The density of states near the Fermi level, degree of spin polarisation near the Fermi level and net spin moment per atom of 12 crystals of two elements were computed with LAK in VASP. The table collects the results. All structures were first relaxed with PBE.

```
crystal	structure	DOS within 0.2 eV of the Fermi level (states/eV per atom)	degree of spin polarisation (%)	net moment per atom (μB)
TbTe	rock salt	1.8	70.59	2.95
Fe5Co3	Cmmm	0.4	38.98	2.42
Fe4C	Pm-3m	0.7	63.24	2.16
Fe5Ni3	Cmmm	0.6	57.22	2.07
MnBi	NiAs type	0.4	1.73	1.91
GaFe3	Cu3Au type	0.5	23.36	1.87
FeNi	I4_1/amd	0.7	62.42	1.87
FeNi	R-3m	0.9	72.71	1.80
Mn2P	P-62m	0.7	71.26	1.74
VAg3	Cu3Au type	0.4	2.70	0.96
TiCu	Pmma	0.6	30.67	0.45
VPd3	I4/mmm	0.8	42.92	0.39
```

Crystals with a higher density of states near the Fermi level mostly have a higher degree of spin polarisation near the Fermi level as well. The tendency does not hold for GaFe3 and Fe5Co3. Although the density of states near the Fermi level of GaFe3 is higher (0.5 states/eV per atom against 0.4 states/eV per atom), its degree of spin polarisation near the Fermi level is lower (23.36 % against 38.98 %).

A second deviation occurs for VPd3 and Fe4C. Although the density of states near the Fermi level of VPd3 is higher (0.8 states/eV per atom against 0.7 states/eV per atom), its degree of spin polarisation near the Fermi level is lower (42.92 % against 63.24 %). FeNi (R-3m) has the highest degree of spin polarisation near the Fermi level, at 72.71 %, and MnBi the lowest, at 1.73 %. For the 3 crystals that contain nickel, the mean degree of spin polarisation near the Fermi level is 64.12 %, against 38.38 % for the rest.